## Values of volume per atom and density for crystals of space group P-4m2 that contain oxygen

Below are 16 crystals of space group P-4m2 that contain oxygen. Their volume per atom and density come from calculations with PBE, run in VASP. The mean atomic mass follows from the formula alone. No calculation of the crystal is needed for it.

| crystal | volume per atom (Å³) | density (g/cm³) | mean atomic mass (u) |
|---|---|---|---|
| BaTa3O2 | 18.6 | 10.57 | 118.70 |
| HfPb5O2 | 27.5 | 9.40 | 155.81 |
| SnPb2O3 | 18.9 | 8.51 | 96.85 |
| SnBiO2 | 21.2 | 7.04 | 89.92 |
| In2GeO3 | 13.9 | 6.98 | 58.38 |
| La2Bi2S4OF | 22.4 | 6.37 | 85.90 |
| Zn3In4O | 22.3 | 6.24 | 83.93 |
| Ga2CdO3 | 14.0 | 5.93 | 49.98 |
| GeSb3O2 | 21.9 | 5.93 | 78.32 |
| Ge2TeO3 | 16.3 | 5.45 | 53.48 |
| KTaO2 | 19.8 | 5.29 | 63.01 |
| Ge2TeO4 | 15.2 | 5.28 | 48.12 |
| MgZn2O3 | 11.5 | 4.90 | 33.84 |
| ZnGeO2 | 14.5 | 4.87 | 42.50 |
| Ca2O | 27.5 | 1.94 | 32.05 |
| Na3AlO3 | 18.0 | 1.90 | 20.56 |

BaTa3O2 has the highest density in the table, 10.57 g/cm³. At the other end, Na3AlO3 has the lowest density, 1.90 g/cm³. For most crystals here, the density and the mean atomic mass change in the same direction. A higher density usually comes with a higher mean atomic mass. The tendency does not hold everywhere. Take Ga2CdO3 and KTaO2. The density of Ga2CdO3 is 5.93 g/cm³ and that of KTaO2 is 5.29 g/cm³, so Ga2CdO3 has the higher density. Even so, the mean atomic mass of Ga2CdO3 is lower than that of KTaO2, 49.98 u compared with 63.01 u. Why is KTaO2 less dense than Ga2CdO3 when its atoms are heavier? Its atoms take up more room, with 19.8 Å³ against 14.0 Å³. Density equals mean atomic mass divided by volume per atom, and here the volume wins.